Mean nearest-neighbour distance and band gap of films that contain caesium

Each row is one of 8 films that contain caesium. The mean nearest-neighbour distance and band gap come from calculations with PBEsol. The program was VASP 6.6.1.

| crystal | crystal structure | film | mean nearest-neighbour distance (Å) | band gap (eV) |
|---|---|---|---|---|
| CsBa3Sr(100) | – | 11 Å, Cs at the surface | 4.232 | 0.000 |
| CsI(110) | – | 10 Å, Cs at the surface | 3.856 | 3.341 |
| CsTl2I3(110) | – | 10 Å, Tl at the surface | 3.629 | 1.808 |
| Cs2TeI6(111) | Fm-3m | 13.4 Å | 3.165 | 1.360 |
| Cs2SnI4Br2(110) | Imm2 | 6.6 Å | 2.971 | 0.784 |
| Cs2SnCl6(111) | Fm-3m | 11.9 Å | 2.706 | 2.790 |
| Cs2O(11-20) | R-3m | 12.4 Å | 2.681 | 0.834 |
| CsMn2P2(101) | I4/mmm | 7.3 Å | 2.477 | 0.000 |

Do not look for a pattern between band gap and mean nearest-neighbour distance here. The table shows none.